PBE+D3 calculations in CP2K supplied the bulk modulus and density of the 17 crystals that contain cadmium in the following table.

| crystal | structure | bulk modulus (GPa) | density (g/cm³) |
|---|---|---|---|
| CdTe | wurtzite | 39 | 5.638 |
| HgCdTe2 | P-4m2 | 39 | 6.650 |
| CdSe | rock salt | 70 | 6.902 |
| CdHgI4 | P-4m2 | 14 | 5.411 |
| Mg3CdO4 | Pm-3m | 137 | 4.726 |
| Cd4SeS3 | P-43m | 57 | 4.951 |
| HgCdSe2 | P3m1 | 49 | 6.667 |
| Cd4Se3S | P-43m | 53 | 5.340 |
| Cd3HgTe4 | P-43m | 40 | 6.166 |
| ZnCdSe2 | P3m1 | 55 | 5.399 |
| Cd5Hg2TeS6 | R3m | 53 | 5.643 |
| SrCd | CsCl type | 23 | 5.004 |
| Li4ZnCdCl8 | F-43m | 34 | 2.813 |
| CdZnS2 | P3m1 | 66 | 4.472 |
| HgCdSe2 | P-4m2 | 49 | 6.689 |
| Cd3Bi2S2Cl8 | C2/m | 29 | 4.552 |
| CdS | zinc blende | 60 | 4.729 |

CdSe shows the highest density in the table (6.902 g/cm³), Li4ZnCdCl8 the lowest (2.813 g/cm³). As far as this table goes, the density does not follow the bulk modulus in any clear way. For the 3 crystals that contain zinc, the mean density comes to 4.228 g/cm³. The remaining crystals average 5.648 g/cm³.